Listed here are 12 crystals that contain selenium with their density of states near the Fermi level and Fermi velocity. I obtained every value from HSE06 calculations run in the unnamed plane-wave code.

| crystal | structure | DOS within 0.2 eV of the Fermi level (states/eV per atom) | mean Fermi velocity (×10⁵ m/s) |
|---|---|---|---|
| CdSnSe2 | P4/mmm | 0.2 | 6.6 |
| ZnSe | rock salt | 0.2 | 4.0 |
| PtTeSe | P3m1 | 0.2 | 4.5 |
| NiTeSe | P3m1 | 0.3 | 6.1 |
| HgSe | rock salt | 0.4 | 6.1 |
| SnSe | CsCl type | 0.4 | 7.2 |
| GaSe | rock salt | 0.4 | 10.3 |
| GeSe | CsCl type | 0.5 | 8.2 |
| PdTeSe | P3m1 | 0.3 | 6.4 |
| NbSe | NiAs type | 0.6 | 5.9 |
| VSe | WC type | 0.6 | 4.1 |
| InAuSe2 | R-3m | 0.3 | 5.7 |

Sorting by density of states near the Fermi level does not bring the Fermi velocity into any clear order. The Fermi velocity ranges from 4.0 ×10⁵ m/s for ZnSe to 10.3 ×10⁵ m/s for GaSe. Down the group, the Fermi velocity shows no steady trend: NiTeSe 6.1 ×10⁵ m/s, PdTeSe 6.4 ×10⁵ m/s, PtTeSe 4.5 ×10⁵ m/s.